We calculated the density of states near the Fermi level and mean nearest-neighbour distance for 10 crystals of space group R-3m that contain silicon using PBEsol in VASP 6.6.1, and the results are gathered in the table.

| crystal | DOS within 0.2 eV of the Fermi level (states/eV per atom) | mean nearest-neighbour distance (Å) |
|---|---|---|
| LaCo2Si | 0.8 | 2.451 |
| CoPtMo2Si2 | 0.8 | 2.412 |
| CoPdMo2Si2 | 0.7 | 2.407 |
| Nb4WSi5 | 0.6 | 2.525 |
| HfTaSi2 | 0.5 | 2.580 |
| MoSiN2 | 0.3 | 1.996 |
| ZrNiSi4 | 0.3 | 2.373 |
| CoNiSi2Ge2 | 0.2 | 2.340 |
| CoPtSi4 | 0.2 | 2.319 |
| Si4C | 0.2 | 2.082 |

- There is a general tendency for a higher density of states near the Fermi level to go with a larger mean nearest-neighbour distance. Do not expect it to hold for every pair.
- CoPtMo2Si2 runs against this trend. Its density of states near the Fermi level is higher than that of HfTaSi2 (0.8 states/eV per atom against 0.5 states/eV per atom), yet its mean nearest-neighbour distance is smaller (2.412 Å against 2.580 Å).
- The mean nearest-neighbour distance spans a range from 1.996 Å for MoSiN2 up to 2.580 Å for HfTaSi2, which mark the smallest and largest values in the set.